# Crystals of space group P6_3mc: band gaps

The table below lists band gaps for 16 crystals of space group P6_3mc, calculated with PBE0@PBE in GPAW. The calculations used structures previously relaxed with PBEsol. Mean atomic mass comes directly from the chemical formula, not from the calculations.

| crystal | band gap (eV) | mean atomic mass (u) |
|---|---|---|
| MgZn2O3 | 3.9 | 34 |
| Zn2CdO3 | 2.3 | 49 |
| MgS | 5.2 | 28 |
| KMgSb | 1.9 | 62 |
| ZnO | 3.2 | 41 |
| Zn2SeS | 3.4 | 60 |
| ZrC | 1.8 | 52 |
| MgZnTe2 | 3.0 | 86 |
| CdZnS2 | 3.2 | 60 |
| Zn2CdTe3 | 2.4 | 104 |
| ZnTe | 3.0 | 96 |
| SiCO4 | 8.3 | 17 |
| ZnS | 4.2 | 49 |
| ZnSe | 3.1 | 72 |
| SnSiO4 | 5.7 | 35 |
| Al3As2P | 3.0 | 44 |

The table shows a tendency for mean atomic mass to be lower where band gap is larger. MgZnTe2 and ZrC do not fit this pattern. Band gap is larger for MgZnTe2 (3.0 eV against 1.8 eV), while its mean atomic mass is higher (86 u against 52 u). Of the crystals, 5 contain oxygen. Their band gap averages 4.7 eV, against 3.1 eV for the remainder. SiCO4 has the largest band gap, 8.3 eV, and ZrC the smallest, 1.8 eV.